Point defects in crystals that contain aluminium: calculated density of states near the Fermi level and change in volume per atom

We calculated the density of states near the Fermi level and change in volume per atom of 18 point defects in crystals that contain aluminium at the r2SCAN level with VASP 6.6.1. The values are listed in the table below.

| crystal | crystal structure | defect | DOS within 0.4 eV of the Fermi level (states/eV per atom) | change in volume (%) |
|---|---|---|---|---|
| Nb3Al | Pm-3n | Mo-doped, cell of 32 atoms | 1.2 | −0.54 |
| TiAl | WC type | Si-doped, cell of 36 atoms | 1.0 | −0.60 |
| AlRu | CsCl type | Mn-doped, cell of 32 atoms | 0.7 | −0.07 |
| Al3CoNiRu | P3m1 | Pb-doped, cell of 36 atoms | 0.5 | 2.60 |
| Al4CoRu | R-3m | 25% Ge | 0.5 | −0.07 |
| LuAl2 | cubic Laves | Sr-doped, cell of 24 atoms | 0.4 | 2.44 |
| La2Al2I | P6_3/mmc | 25% S | 0.4 | −2.86 |
| Y2AlSi2 | Immm | 14.3% In | 0.4 | 1.13 |
| La3Al11 | Immm | Ge-doped, cell of 28 atoms | 0.4 | 0.16 |
| Al7Cu | C2/m | 14.3% Si, −3.6% biaxial strain in the (001) plane | 0.3 | −1.22 |
| TiNbAlC | P-6m2 | Cd-doped, cell of 32 atoms | 0.3 | 1.14 |
| TiAl6Mo | P4/mmm | Ge-doped, cell of 32 atoms | 0.3 | −0.06 |
| ZrAl3 | I4/mmm | 16.7% Ga | 0.2 | −0.43 |
| Al2CuIr | P4/mmm | 12.5% Zn | 0.2 | −0.09 |
| Al5Rh4Ir | P4/m | Hg-doped, cell of 30 atoms | 0.2 | 2.06 |
| Al3NiPt | P3m1 | Ga-doped, cell of 30 atoms | 0.2 | 2.16 |
| Al3Pt2 | P-3m1 | Ga-doped, cell of 30 atoms | 0.2 | 0.12 |
| AlIr | CsCl type | Zn-doped, cell of 32 atoms | 0.2 | −0.07 |

The values of change in volume per atom span the interval between −2.86 %, for La2Al2I with 25% S, and 2.60 %, for Pb-doped Al3CoNiRu. Within this set, the density of states near the Fermi level shows no systematic dependence on the change in volume per atom.